**Crystals of two elements: Young's modulus, bulk modulus and Poisson's ratio**

Calculations with PET-MAD-S 1.6 in UPET gave the Young's modulus, bulk modulus and Poisson's ratio of the 11 crystals of two elements in this table. The mean atomic mass needs no calculation of the crystal. The formula gives it.

| crystal | structure | Young's modulus (GPa) | mean atomic mass (u) | bulk modulus (GPa) | Poisson's ratio |
|---|---|---|---|---|---|
| TaW3 | Cmmm | 262.36 | 183 | 209.58 | 0.29 |
| NbMo3 | Immm | 213.37 | 95 | 170.05 | 0.29 |
| TaMo | CsCl type | 201.13 | 138 | 182.94 | 0.32 |
| In2Ru | P4/mmm | 146.06 | 110 | 109.45 | 0.28 |
| Si9Ge5 | Cm | 125.02 | 44 | 81.25 | 0.24 |
| CuAg3 | Cu3Au type | 117.61 | 97 | 96.43 | 0.30 |
| VN | wurtzite | 111.28 | 32 | 226.46 | 0.42 |
| SnP | I4mm | 94.69 | 75 | 65.25 | 0.26 |
| SrPd2 | cubic Laves | 79.22 | 100 | 90.70 | 0.35 |
| AlCd | R-3m | 58.57 | 70 | 73.77 | 0.37 |
| Bi7As | R3m | 34.90 | 192 | 29.60 | 0.30 |

The highest bulk modulus belongs to VN, at 226.46 GPa, and the lowest bulk modulus to Bi7As, at 29.60 GPa. Crystals with a higher bulk modulus mostly have a higher Young's modulus. An exception: VN has a higher bulk modulus than NbMo3 (226.46 GPa against 170.05 GPa), and still its Young's modulus of 111.28 GPa is lower than that of NbMo3, 213.37 GPa.